### Mean nearest-neighbour distance and surface energy in films with (0001) faces, calculated values

Below are 8 films with (0001) faces. For each, the table gives mean nearest-neighbour distance and surface energy as calculated with CHGNet 0.3.0 in the chgnet package.

```json
[
  {"crystal": "La(0001)", "crystal structure": "P6_3/mmc", "film": "15.2 Å", "mean nearest-neighbour distance (Å)": 3.678, "surface energy (J/m²)": 0.4},
  {"crystal": "Tl(0001)", "crystal structure": "hcp", "film": "13.9 Å", "mean nearest-neighbour distance (Å)": 3.469, "surface energy (J/m²)": 0.2},
  {"crystal": "Ti(0001)", "crystal structure": "hcp", "film": "4.6 Å", "mean nearest-neighbour distance (Å)": 2.769, "surface energy (J/m²)": 0.7},
  {"crystal": "Mg2Au3(0001)", "crystal structure": "P-3m1", "film": "5.6 Å", "mean nearest-neighbour distance (Å)": 2.743, "surface energy (J/m²)": 0.2},
  {"crystal": "Mn3Sn(0001)", "crystal structure": "P6_3/mmc", "film": "6.5 Å", "mean nearest-neighbour distance (Å)": 2.691, "surface energy (J/m²)": 1.2},
  {"crystal": "Cu(0001)", "crystal structure": "hcp", "film": "10.3 Å", "mean nearest-neighbour distance (Å)": 2.527, "surface energy (J/m²)": 0.8},
  {"crystal": "Ni(0001)", "crystal structure": "hcp", "film": "8.0 Å", "mean nearest-neighbour distance (Å)": 2.466, "surface energy (J/m²)": 1.7},
  {"crystal": "Ti2O3(0001)", "crystal structure": "R-3c", "film": "7.0 Å", "mean nearest-neighbour distance (Å)": 1.923, "surface energy (J/m²)": 0.8}
]
```

The mean nearest-neighbour distance mostly runs against the surface energy. A higher surface energy tends to mean a smaller mean nearest-neighbour distance. La(0001) goes against this: its surface energy is higher than that of Mg2Au3(0001) (0.4 J/m² against 0.2 J/m²), yet its mean nearest-neighbour distance is larger (3.678 Å against 2.743 Å).